Table of substitution energy and change in volume per atom for point defects in crystals that contain barium

This table records the substitution energy and change in volume per atom calculated for 11 point defects in crystals that contain barium. The unnamed code was used with PBEsol throughout.

| crystal | crystal structure | defect | substitution energy (eV) | change in volume (%) |
|---|---|---|---|---|
| Ba2TiRuO6 | Fm-3m | Zr-doped, cell of 40 atoms | −0.599 | 2.07 |
| Ba2MgInGe2 | Pmm2 | Mn-doped, cell of 24 atoms | 0.981 | −1.57 |
| BaInBO3F2 | P-62c | Si-doped, cell of 48 atoms | 1.374 | 2.53 |
| BaRuO3 | cubic perovskite | Rb-doped, cell of 35 atoms | 3.117 | −0.67 |
| Ba2IrO4 | I4/mmm | Al-doped, cell of 35 atoms | −6.245 | −0.87 |
| Ba2Nb5O9 | P4/mmm | F-doped, cell of 32 atoms | 1.252 | 0.58 |
| BaZnSO | Cmcm | Sr-doped, cell of 32 atoms | 0.150 | −1.12 |
| Ba2LaTaO6 | R-3 | Mo-doped, cell of 40 atoms | 3.848 | −0.52 |
| BaZnSnSb2 | Cmc2_1 | S-doped, cell of 30 atoms | −0.598 | −0.79 |
| BaFeO3 | P6_3/mmc | Mn-doped, cell of 30 atoms | −1.065 | 0.59 |
| BaScIO2 | Cmcm | Se-doped, cell of 30 atoms | 2.347 | −0.83 |

The substitution energy and the change in volume per atom appeared unrelated across the table. A pair with nearly equal substitution energy was Zr-doped Ba2TiRuO6, at −0.599 eV, and S-doped BaZnSnSb2, at −0.598 eV. The change in volume per atom was 2.07 % for the first and −0.79 % for the second. All defects were taken as neutral, with energies referred to atoms exchanged with the pure elements.